13 films that contain aluminium, ionisation energy and minimum direct gap. All values calculated with r2SCAN+rVV10 in VASP 6.6.1. Structures: relaxed with PBE prior to these calculations.

| crystal | crystal structure | film | ionisation energy (eV) | minimum direct gap (eV) |
|---|---|---|---|---|
| Al5As2N3(100) | I-4m2 | 7.1 Å | 3.94 | 0.222 |
| Al3GaSb3As(11-20) | R3m | 6.5 Å | 5.17 | 0.395 |
| Y2Sc4Al3N9(10-10) | – | 8 Å, Y at the surface | 3.16 | 0.694 |
| AlAs(110) | zinc blende | 6.1 Å | 5.62 | 0.819 |
| GaAlSb2(11-20) | P3m1 | 11.0 Å | 5.07 | 1.276 |
| Al4SbAsP2(010) | Cm | 8.1 Å | 5.62 | 1.559 |
| Al5Ga3In2N10(11-20) | – | 8 Å, In at the surface | 5.36 | 1.648 |
| Al4InAs2P3(11-20) | R3m | 8.0 Å | 5.78 | 1.826 |
| AlP(110) | zinc blende | 15.6 Å | 6.01 | 1.940 |
| AlGa2N3(11-20) | P3m1 | 8.0 Å | 5.85 | 2.002 |
| GaAlN2(11-20) | P3m1 | 7.9 Å | 5.94 | 2.414 |
| AlNO4(100) | I-4 | 4.6 Å | 8.00 | 3.542 |
| Al2O3(0001) | R-3c | 13.1 Å | 6.88 | 5.483 |

The ionisation energy of AlNO4(100), 8.00 eV, is the highest in the table. That of Y2Sc4Al3N9(10-10), 3.16 eV, is the lowest. In most cases, the higher the ionisation energy, the larger the minimum direct gap. One exception: AlAs(110), with ionisation energy 5.62 eV, has a minimum direct gap of 0.819 eV, while Al5Ga3In2N10(11-20), with ionisation energy 5.36 eV, has 1.648 eV. So AlAs(110) has the higher ionisation energy but its minimum direct gap is smaller.